## Crystals of space group R3: density and mean nearest-neighbour distance from calculations

What you see in the table are the density and mean nearest-neighbour distance of 10 crystals of space group R3, calculated with PET-OMAD-S using UPET. We didn't compute the mean atomic mass. It is set by the formula of each crystal.

| crystal | mean atomic mass (u) | density (g/cm³) | mean nearest-neighbour distance (Å) |
|---|---|---|---|
| Si3C | 24 | 2.75 | 1.9254 |
| Co3NiGe4 | 66 | 9.09 | 2.3611 |
| ScAl5N6 | 22 | 3.32 | 1.9062 |
| Li2TaVS6 | 44 | 4.13 | 2.3177 |
| Hf3W3BiSb | 177 | 15.75 | 2.7086 |
| Mg6TeSe5 | 56 | 3.39 | 2.5878 |
| Ru4Si3Pb | 87 | 10.02 | 2.4376 |
| Li2TiWO6 | 34 | 5.70 | 1.8766 |
| Ga3In3WO12 | 49 | 7.16 | 1.9473 |
| Sc2AlInO6 | 33 | 4.96 | 1.9760 |

In general, a higher mean atomic mass comes with a larger mean nearest-neighbour distance in this table, with some exceptions. One pair that breaks the pattern is Li2TiWO6 and Si3C. The mean atomic mass of Li2TiWO6 is 34 u and that of Si3C is 24 u, yet the mean nearest-neighbour distance of Li2TiWO6, 1.8766 Å, is smaller than the 1.9254 Å of Si3C. If you scan the mean nearest-neighbour distance column, the top value belongs to Hf3W3BiSb with 2.7086 Å and the bottom value to Li2TiWO6 with 1.8766 Å.